This covers 11 crystals that contain cadmium. The band gap and bulk modulus in the table were all obtained from LDA calculations in CP2K 2026.2.

| crystal | band gap (eV) | bulk modulus (GPa) |
|---|---|---|
| Cd4TeSeS2 (Pm) | 0.27 | 56.53 |
| ZnCd2Te3 (P3m1) | 0.71 | 47.61 |
| Cd2HgSeS2 (P3m1) | 0.00 | 61.19 |
| Cd2As3P (C2) | 0.38 | 50.93 |
| GaCd2AgSe4 (I-42m) | 0.21 | 60.91 |
| CdHgSeS (Pmm2) | 0.00 | 60.36 |
| Cd3HgTe4 (P-43m) | 0.29 | 45.45 |
| Sc2ZnCd (Heusler) | 0.00 | 86.62 |
| CdSnAs2 (P-4m2) | 0.00 | 58.37 |
| CdHgTeS (P3m1) | 0.00 | 52.00 |
| CsCdCl3 (cubic perovskite) | 1.45 | 41.36 |

Going up in band gap, the bulk modulus mostly goes down: a larger band gap tends to come with a lower bulk modulus. One exception is GaCd2AgSe4 compared with CdHgTeS: the band gap of GaCd2AgSe4 is larger (0.21 eV against 0.00 eV), but its bulk modulus is higher, at 60.91 GPa against 52.00 GPa.